### Computed formation energy, mean nearest-neighbour distance and density for crystals that contain tellurium

This table brings together 14 crystals that contain tellurium and reports their formation energy, mean nearest-neighbour distance and density, which we compute with PBEsol in VASP 6.6.1.

```
crystal              formation energy (eV/atom)  mean nearest-neighbour distance (Å)  density (g/cm³)
Hg4Te2SeS (Aem2)                          -0.15                                2.650             7.90
Ge2Pb4TeSe4S (Amm2)                       -0.34                                2.803             7.40
Cd4Te3Se (Pm-3m)                          -0.29                                2.962             7.28
ZnCd2Hg3Te3Se3 (Cm)                       -0.30                                2.647             6.88
CrFeTeS (P3m1)                            -0.15                                2.459             6.87
CaHfTe3 (Pnma)                            -1.06                                2.897             6.77
Pb3TeSe2 (P-6m2)                          -0.35                                3.025             6.76
Ga2Ge2Te5 (P-3m1)                         -0.13                                2.805             6.53
Sb4Te3Se2S (Cm)                            0.03                                2.750             6.28
Ag6AsPTe8 (Pm)                             0.07                                2.622             6.19
GaSbTe2Se (C2)                            -0.12                                2.672             6.10
Cd3Te2Se (P6_3mc)                         -0.42                                2.723             5.77
ZnBeTeSe (Ima2)                           -0.50                                2.358             5.25
ZrTeSe5 (Amm2)                            -0.27                                2.591             4.55
```

Of all entries, Ag6AsPTe8 shows the highest formation energy (0.07 eV/atom), while CaHfTe3 shows the lowest (-1.06 eV/atom). Across the table, the formation energy and the mean nearest-neighbour distance appear unrelated.